For 7 crystals of space group P31m that contain nitrogen, longitudinal speed of sound and lattice parameter c were calculated with PBEsol, using Quantum ESPRESSO 7.5.

| crystal | longitudinal speed of sound (km/s) | c (Å) |
|---|---|---|
| Al6P5N | 8.11 | 6.090 |
| AlGa3In2N6 | 6.82 | 5.328 |
| AlIn2Si3C3N3 | 8.26 | 5.316 |
| Al2InSi3C3N3 | 9.44 | 5.165 |
| Sc2AlGa3N6 | 7.54 | 5.142 |
| Al5GaN6 | 9.73 | 5.029 |
| Al2GaB3N6 | 10.48 | 4.716 |

Al2GaB3N6 has the highest longitudinal speed of sound in the table, 10.48 km/s, and AlGa3In2N6 the lowest, 6.82 km/s. The lattice parameter c and the longitudinal speed of sound tend to move in opposite directions: a larger lattice parameter c mostly comes with a lower longitudinal speed of sound. The trend fails for AlIn2Si3C3N3 against Sc2AlGa3N6. Lattice parameter c: 5.316 Å and 5.142 Å. Longitudinal speed of sound: 8.26 km/s and 7.54 km/s. So AlIn2Si3C3N3 has the larger lattice parameter c, yet its longitudinal speed of sound is higher.